**Calculated volume per atom and density: crystals that contain bromine**

Here 12 crystals that contain bromine are listed with volume per atom and density. These values were calculated in VASP with PBE. Unlike the other columns, the mean atomic mass follows directly from the formula.

| crystal | structure | mean atomic mass (u) | volume per atom (Å³) | density (g/cm³) |
|---|---|---|---|---|
| Re2Br | R-3m | 151 | 20.69 | 12.10 |
| BiBr2 | P4_2/nmc | 123 | 39.94 | 5.11 |
| Rb2AlAuBr6 | Fm-3m | 87 | 31.69 | 4.58 |
| BaCaBr4 | F-43m | 83 | 34.04 | 4.04 |
| CoBr | P6/mmm | 69 | 21.09 | 5.47 |
| MgBr3 | P4/mmm | 66 | 26.04 | 4.21 |
| Ca2Br3 | R-3m | 64 | 34.01 | 3.12 |
| LiGeBr3 | cubic perovskite | 64 | 33.52 | 3.16 |
| K4TeBr2 | P-1 | 63 | 45.56 | 2.31 |
| V2Br | P6/mmm | 61 | 16.14 | 6.23 |
| WBrF4 | F-43m | 57 | 10.98 | 8.56 |
| Si2Br | cubic Laves | 45 | 19.30 | 3.90 |

At 45.56 Å³, K4TeBr2 has the largest volume per atom in the table. At the other end stands WBrF4, with 10.98 Å³. Where the volume per atom is larger, the density is usually lower. The tendency fails for BiBr2 and Si2Br. The volume per atom is 39.94 Å³ for BiBr2 and 19.30 Å³ for Si2Br. The density is 5.11 g/cm³ for BiBr2 and 3.90 g/cm³ for Si2Br, so that of BiBr2 is higher. The mean atomic mass of BiBr2 is 123 u. That of Si2Br is 45 u. This difference outweighs the larger volume per atom of BiBr2. As a result, BiBr2 is the denser crystal.